### Table of density of states near the Fermi level and defect formation energy for silicon interstitials

Listed here are 12 silicon interstitials with their density of states near the Fermi level and defect formation energy. These are calculated values, obtained with PBEsol in VASP 6.6.1, not measurements.

| crystal | crystal structure | defect | DOS within 0.4 eV of the Fermi level (states/eV per atom) | defect formation energy (eV) |
|---|---|---|---|---|
| Si5C | P2/m | Si interstitial, cell of 25 atoms | 0.168 | 1.3 |
| Si3GeC2 | P3m1 | Si interstitial, cell of 25 atoms | 0.198 | 0.8 |
| CoNiSi4 | C2/m | Si interstitial, cell of 37 atoms | 0.203 | 3.8 |
| MoSi4C5 | P3m1 | Si interstitial, cell of 41 atoms | 0.216 | 1.6 |
| Co3NiSi8 | I4/mmm | Si interstitial, cell of 25 atoms | 0.233 | 3.0 |
| CaSi2 | R-3m | Si interstitial, cell of 25 atoms | 0.261 | 2.5 |
| Pt4Si3Ge | Pmc2_1 | Si interstitial, cell of 33 atoms | 0.307 | 3.6 |
| Hf2PtIrSi2 | Pmc2_1 | Si interstitial, cell of 25 atoms | 0.332 | 4.1 |
| HfSi | Pnma | Si interstitial, cell of 33 atoms | 0.340 | 6.1 |
| ZrSi | Pnma | Si interstitial, cell of 33 atoms | 0.356 | 4.0 |
| Zr2SiC | Pmc2_1 | Si interstitial, cell of 33 atoms | 0.382 | 2.0 |
| Sr2Cu2SiGe | Pmm2 | Si interstitial, cell of 25 atoms | 0.468 | 0.5 |

Knowing the defect formation energy of a crystal here tells one little about its density of states near the Fermi level. The density of states near the Fermi level ranges from 0.168 states/eV per atom for the Si interstitial in Si5C to 0.468 states/eV per atom for the Si interstitial in Sr2Cu2SiGe. Defect energies in this table are for neutral defects, with atoms exchanged with the pure elements.